## Point defects in crystals that contain arsenic: change in volume per atom and distance to the site's neighbours

The following table gives the change in volume per atom and distance to the site's neighbours for 13 point defects in crystals that contain arsenic. Every entry is the result of a PBE calculation performed with Quantum ESPRESSO.

| crystal | crystal structure | defect | change in volume (%) | mean distance to neighbours (Å) |
|---|---|---|---|---|
| Sr2TlAsI2 | P-6m2 | In-doped, +0.75% biaxial strain in the (0001) plane, cell of 24 atoms | −0.1 | 3.54 |
| NaScAg2As2 | P-62m | Ca-doped, cell of 36 atoms | 0.8 | 3.28 |
| ZrAs2 | Pnma | 12.5% Ge | −0.3 | 2.87 |
| NbAs | I4_1md | 25% Zr | 3.8 | 2.69 |
| BaAgAs | P6_3/mmc | Mg-doped, cell of 24 atoms | 0.6 | 2.65 |
| AlIn2As3 | P3m1 | Ge-doped, cell of 24 atoms | 1.2 | 2.61 |
| AlAs | zinc blende | Se-doped, cell of 32 atoms | 0.0 | 2.59 |
| Al6SbAs5 | P3m1 | 5% Ge | 0.0 | 2.45 |
| CaFe2As2 | I4/mmm | 25% Ru | 3.2 | 2.40 |
| GaInAsN | R3m | Cd-doped, cell of 28 atoms | −0.2 | 2.38 |
| FeAs2 | Pnnm | 6.25% P | −1.0 | 2.34 |
| Ga5AsP4 | Imm2 | 20% Si | −1.9 | 2.29 |
| LiAsF6 | R-3 | Ru-doped, cell of 32 atoms | 2.5 | 1.88 |

I can see no clear relation between change in volume per atom and distance to the site's neighbours in this table. The change in volume per atom ranges from −1.9 % for Ga5AsP4 with 20% Si to 3.8 % for NbAs with 25% Zr.